## Table of change in volume per atom, distance to the site's neighbours and substitution energy for point defects in crystals that contain cobalt

The following table gives calculated change in volume per atom, distance to the site's neighbours and substitution energy for 18 point defects in crystals that contain cobalt. The calculations used PET-MAD-S 1.6 as implemented in UPET.

| crystal | crystal structure | defect | change in volume (%) | mean distance to neighbours (Å) | substitution energy (eV) |
|---|---|---|---|---|---|
| TiCo6W | P4/mmm | Zr-doped, cell of 32 atoms | 1.452 | 2.5775 | 0.62 |
| ScCo3B2 | P6/mmm | Hf-doped, cell of 36 atoms | 0.107 | 2.8378 | −0.17 |
| CaAl9CoAu | P-6m2 | Ga-doped, cell of 24 atoms | −0.128 | 2.8019 | 0.15 |
| CoPtSi2 | Pmn2_1 | Pd-doped, cell of 32 atoms | −0.182 | 2.5772 | 0.50 |
| CoSi | P2_13 | Ge-doped, cell of 32 atoms | 0.822 | 2.5452 | 1.07 |
| Co4SiGe3 | R3 | Ga-doped, cell of 32 atoms | 0.796 | 2.6240 | 0.33 |
| CoSi2 | fluorite | Ge-doped, cell of 24 atoms | 0.964 | 2.3319 | 0.69 |
| AlCo2Si2 | P-3m1 | Ga-doped, cell of 45 atoms | 0.571 | 2.5782 | 0.53 |
| TaCo2Ir | P4/mmm | Au-doped, cell of 32 atoms | 0.478 | 2.6614 | 1.17 |
| CoGe | P2_13 | Si-doped, cell of 32 atoms | −0.798 | 2.5930 | −0.80 |
| Co3NiSi3Ge | R3 | Ga-doped, cell of 32 atoms | −0.066 | 2.5638 | −0.67 |
| Hf4Co7Ge6 | Im-3m | Ti-doped, cell of 34 atoms | −0.890 | 2.7337 | 0.35 |
| TaCo6Mo | P4/mmm | Ti-doped, cell of 32 atoms | −0.603 | 2.5256 | −0.29 |
| Co2CuS4 | spinel | Bi-doped, cell of 28 atoms | 5.896 | 2.5531 | 1.68 |
| Nb4CoP | P4/mcc | Te-doped, cell of 24 atoms | 3.278 | 2.7548 | 2.98 |
| Al3Co | Cu3Au type | Si-doped, cell of 32 atoms | −0.614 | 2.6296 | 0.52 |
| Al6CoNiCu2 | P3m1 | Cd-doped, cell of 30 atoms | 2.759 | 2.7025 | 1.66 |
| ZrCo2Si2 | I4/mmm | Sb-doped, cell of 25 atoms | 3.196 | 2.4376 | 2.09 |

The substitution energy ranges from −0.80 eV for Si-doped CoGe to 2.98 eV for Te-doped Nb4CoP. On the whole, the change in volume per atom increases with the substitution energy, though the trend admits exceptions.

Ti-doped Hf4Co7Ge6 has a higher substitution energy than Ga-doped Co3NiSi3Ge (0.35 eV against −0.67 eV), yet its change in volume per atom is smaller, at −0.890 % against −0.066 %. A close match in substitution energy between Bi-doped Co2CuS4 (1.68 eV) and Cd-doped Al6CoNiCu2 (1.66 eV) does not extend to the change in volume per atom, which is 5.896 % and 2.759 % respectively. The 4 crystals that contain germanium have a mean substitution energy of −0.20 eV. For the others, the mean is 0.94 eV.

The defects considered carry no charge, and the reference for their energies is exchange of atoms with the pure elements.